### Films with (110) faces: ionisation energy, electron affinity and band gap

For 12 films with (110) faces, the ionisation energy, electron affinity and band gap were calculated at the HSE06@PBE level in GPAW. The results are tabulated below. All calculations used structures previously relaxed at the PBE level.

```
crystal        crystal structure              film  ionisation energy (eV)  electron affinity (eV)  band gap (eV)
SrCa2F6(110)                Immm             6.5 Å                   9.624                   1.218            8.4
ZrSiO4(110)                F-43m             8.8 Å                   7.149                   4.366            2.8
SiGe(110)            zinc blende  15.9 Å, H-capped                   4.829                   3.295            1.5
PbTe(110)              rock salt            18.6 Å                   5.050                   3.822            1.2
GaAs(110)            zinc blende             8.1 Å                   5.330                   3.659            1.7
Cd2As2O7(110)               C2/m            16.7 Å                   8.551                   5.203            3.3
MgSe(110)              rock salt             9.7 Å                   5.423                   3.776            1.6
CdF2(110)               fluorite             7.7 Å                   9.194                   4.333            4.9
In2Ge2O7(110)               C2/m            10.6 Å                   8.798                   5.599            3.2
AgGaS2(110)                I-42d             6.1 Å                   6.812                   3.873            2.9
Na2Te(110)          antifluorite            12.9 Å                   5.151                   2.483            2.7
CsAu(110)              CsCl type             9.3 Å                   4.026                   2.285            1.7
```

As a rule, where the ionisation energy was higher, the band gap was larger too. Against the tendency, PbTe(110) shows a higher ionisation energy than CsAu(110) (5.050 eV vs. 4.026 eV), while its band gap is smaller (1.2 eV vs. 1.7 eV). The largest band gap in the table belonged to SrCa2F6(110), at 8.4 eV, and the smallest to PbTe(110), at 1.2 eV.